## Crystals that contain boron and their formation energy, net spin moment per atom and band gap on the k-point mesh

For 10 crystals that contain boron, we compute the formation energy, net spin moment per atom and band gap on the k-point mesh with PBE+U, using VASP 6.6.1, and collect the results in the table below. A gap below 0.1 eV counts as zero. The mean atomic mass does not come from the calculations. It follows directly from the chemical formula.

```
crystal               formation energy (eV/atom)  net moment per atom (μB)  mean atomic mass (u)  gap on the k-point mesh (eV)
EuReBC (Pmmn)                               0.08                       1.7                 90.25                          0.00
EuFe4B4 (P4_2/n)                           -0.32                       0.6                 46.51                          0.00
Gd2Y6Rh5B12 (C2/m)                         -0.45                       0.6                 59.69                          0.00
CdCo2B2O7 (R3c)                            -1.89                       0.2                 30.32                          0.29
MnCo3B4O12 (R-3)                           -2.10                       0.5                 23.35                          0.72
RbNiBO3 (P2_12_12_1)                       -2.11                       0.0                 33.83                          3.77
RbFeBO3 (P2_12_12_1)                       -2.24                       0.0                 33.35                          3.11
KFeBO3 (P2_12_12_1)                        -2.25                       0.0                 25.62                          3.11
Fe2B2O5 (P-1)                              -2.29                       0.4                 23.70                          3.28
NaVB2O6 (Pmn2_1)                           -2.58                       0.0                 19.15                          2.34
```

As a rule, the table shows a larger net spin moment per atom for crystals whose formation energy is higher. Compared with Fe2B2O5, RbNiBO3 goes against the trend. It has a higher formation energy, -2.11 eV/atom instead of -2.29 eV/atom, and still its net spin moment per atom of 0.0 μB is smaller than the 0.4 μB of Fe2B2O5. The 7 crystals that contain oxygen have a mean net spin moment per atom of 0.2 μB, while the others average 1.0 μB.